In a series of VASP calculations with PBEsol, the minimum direct gap and electron affinity were determined for 11 films with (110) faces, and the table summarizes the outcome.

| crystal | crystal structure | film | minimum direct gap (eV) | electron affinity (eV) |
|---|---|---|---|---|
| HgSe(110) | zinc blende | 13.0 Å | 0.22 | 5.025 |
| In2SbAs(110) | – | 9 Å, Sb at the surface | 0.60 | 3.859 |
| Pb2SeS(110) | P4mm | 18.4 Å | 0.75 | 3.668 |
| ZrSnS4(110) | Imma | 7.7 Å | 0.92 | 5.298 |
| ZnSnP2(110) | I-42d | 7.9 Å | 1.11 | 4.534 |
| TiO2(110) | P4_2/mnm | 9.7 Å | 1.40 | 6.040 |
| ZnTe(110) | zinc blende | 6.4 Å | 1.84 | 3.778 |
| Ca3CdO4(110) | P4/mmm | 11.9 Å | 2.18 | 2.312 |
| MgSiN2(110) | – | 10 Å, Mg at the surface | 2.82 | 2.731 |
| Si2N2O(110) | – | 9 Å, N at the surface | 3.83 | 3.127 |
| Na2HF(110) | P4/mmm | 7.0 Å | 3.92 | 0.695 |

The calculated electron affinity reaches its largest value for TiO2(110), namely 6.040 eV, and its smallest for Na2HF(110), namely 0.695 eV. On the whole, the electron affinity is smaller where the minimum direct gap is larger, even if not every pair of crystals follows this pattern.

An exception to the trend appears when TiO2(110) is compared with In2SbAs(110). The minimum direct gap of TiO2(110), 1.40 eV, is larger than that of In2SbAs(110), 0.60 eV, and still its electron affinity is larger, 6.040 eV against 3.859 eV. A second departure from this tendency appears for ZnSnP2(110) and Pb2SeS(110): although ZnSnP2(110) has the larger minimum direct gap (1.11 eV against 0.75 eV), its electron affinity of 4.534 eV is larger than the 3.668 eV found for Pb2SeS(110).